Each of the 9 point defects in crystals that contain oxygen below appears with its distance to the site's neighbours and change in volume per atom. The values come from calculations with PBEsol in the unnamed plane-wave code.

```
crystal     crystal structure                                                              defect  mean distance to neighbours (Å)  change in volume (%)
SnO2                   rutile                                                            12.5% Se                           2.5035                 13.47
Na2Cu2TeO6               C2/m                                           V-doped, cell of 44 atoms                           1.9061                 −1.86
LaFeO3                   Pnma                                           S-doped, cell of 40 atoms                           2.1600                  4.01
ScAl3O6                    R3                                           N-doped, cell of 40 atoms                           2.0257                  0.61
YVO4                   I4_1/a                                           P-doped, cell of 24 atoms                           2.1589                  5.28
LaSc2RuO6                  R3                                                              25% Zr                           2.1054                  2.70
ScInCu2O4               P-3m1  Sn-doped, −1% biaxial strain in the (0001) plane, cell of 32 atoms                           2.1152                  0.53
Mg3Zn2O5                 R-3m                                           F-doped, cell of 40 atoms                           2.2391                  2.14
AlGa3O6                    R3                                                            16.7% Ge                           2.0776                  2.53
```

V-doped Na2Cu2TeO6 has the smallest change in volume per atom of the set and SnO2 with 12.5% Se the largest, with −1.86 % and 13.47 %. Crystals with a larger change in volume per atom tend to have a larger distance to the site's neighbours as well. One exception involves P-doped YVO4 and F-doped Mg3Zn2O5. Although P-doped YVO4 has the larger change in volume per atom, with 5.28 % against 2.14 %, its distance to the site's neighbours of 2.1589 Å is smaller than that of F-doped Mg3Zn2O5, 2.2391 Å.